# Calculated band gap, mean nearest-neighbour distance and formation energy of crystals that contain zirconium

This entry gives the calculated band gap, mean nearest-neighbour distance and formation energy for 7 crystals that contain zirconium, obtained with PBEsol in GPAW 26.7.0.

| crystal | band gap (eV) | mean nearest-neighbour distance (Å) | formation energy (eV/atom) |
|---|---|---|---|
| Ba3Zr2SnO9 (P-3m1) | 3.89 | 2.2484 | -3.04 |
| SrZrHfPbO6 (F-43m) | 2.99 | 2.2323 | -2.93 |
| ZrTiSnPbO6 (Pmm2) | 1.45 | 2.0135 | -2.44 |
| ZrHfS4 (P2_1/c) | 0.29 | 2.5016 | -1.50 |
| ZrHfTi2Si2Ge2 (Pm) | 0.00 | 2.5664 | -0.82 |
| ZrV3Rh12 (Im-3m) | 0.00 | 2.6449 | -0.46 |
| ZrSi3Ge3C (Pmm2) | 0.00 | 2.1811 | 0.09 |

Averaged over the 3 crystals that contain oxygen, the band gap is 2.78 eV. The remaining crystals average 0.07 eV. The band gap and the formation energy mostly run in opposite directions: a larger band gap usually comes with a lower formation energy.